This table holds 7 point defects in crystals that contain cobalt. Its columns give the density of states near the Fermi level, distance to the site's neighbours and change in volume per atom. All values came from PBEsol calculations in VASP.

| crystal | crystal structure | defect | DOS within 0.4 eV of the Fermi level (states/eV per atom) | mean distance to neighbours (Å) | change in volume (%) |
|---|---|---|---|---|---|
| Co | hcp | 6.25% Au | 0.95 | 2.5394 | 4.2 |
| Fe2Co3Ni3 | P4mm | 16.7% Pt | 0.90 | 2.5226 | 3.3 |
| Al4CoNi3 | Pmmm | 8.33% Ag | 0.49 | 2.5820 | 2.1 |
| FeCoNiPt | Pmmm | 25% Zn | 0.80 | 2.6080 | 1.4 |
| CoCuSn2 | P-3m1 | 11.1% Zn | 0.62 | 2.6766 | 1.3 |
| Co2NiS4 | spinel | 6.25% P | 0.54 | 2.2110 | −0.1 |
| Al2CoCu | P4/mmm | 25% Mn | 0.47 | 2.6599 | −0.5 |

A higher density of states near the Fermi level generally went with a larger change in volume per atom. This was a tendency, not a strict rule. Compare CoCuSn2 with 11.1% Zn with Al4CoNi3 with 8.33% Ag. The density of states near the Fermi level of CoCuSn2 with 11.1% Zn was 0.62 states/eV per atom, that of Al4CoNi3 with 8.33% Ag was 0.49 states/eV per atom. The change in volume per atom came to 1.3 % and 2.1 %. So the change in volume per atom of CoCuSn2 with 11.1% Zn was smaller, against the tendency. Co with 6.25% Au had the highest density of states near the Fermi level in the table, 0.95 states/eV per atom. Al2CoCu with 25% Mn had the lowest, 0.47 states/eV per atom.